The table covers 8 bismuth-doped crystals. Their substitution energy, distance to the site's neighbours and change in volume per atom were obtained from calculations with r2SCAN in VASP.

| crystal | crystal structure | defect | substitution energy (eV) | mean distance to neighbours (Å) | change in volume (%) |
|---|---|---|---|---|---|
| ZrGe3O8 | Immm | Bi-doped, cell of 24 atoms | 3.7 | 2.16 | 6.7 |
| NaLuS2 | R-3m | Bi-doped, cell of 28 atoms | 4.9 | 3.01 | 3.7 |
| PdIrGe | P4/nmm | Bi-doped, cell of 24 atoms | 1.1 | 2.67 | 2.9 |
| Ag3AsS4 | P-43m | Bi-doped, cell of 32 atoms | 0.4 | 2.57 | 2.6 |
| SiGe | I2_12_12_1 | Bi-doped, cell of 32 atoms | 1.7 | 2.67 | 2.5 |
| Hf4CoIr3Sb4 | P-43m | Bi-doped, cell of 24 atoms | 1.1 | 2.98 | 0.7 |
| TiSnO3 | P4mm | Bi-doped, cell of 30 atoms | 1.0 | 2.37 | 0.1 |
| Ga4SnSb2Te | I-42m | Bi-doped, cell of 32 atoms | 1.0 | 2.74 | 0.1 |

The change in volume per atom follows the substitution energy in most cases: a higher substitution energy, a larger change in volume per atom. The trend does not hold for Bi-doped Hf4CoIr3Sb4 compared with Bi-doped Ag3AsS4. With a substitution energy of 1.1 eV against 0.4 eV, Bi-doped Hf4CoIr3Sb4 still has the smaller change in volume per atom, 0.7 % against 2.6 %. Of all entries, the substitution energy is highest for Bi-doped NaLuS2, at 4.9 eV, and lowest for Bi-doped Ag3AsS4, at 0.4 eV. The defects are neutral, and their energies are for atoms exchanged with the pure elements.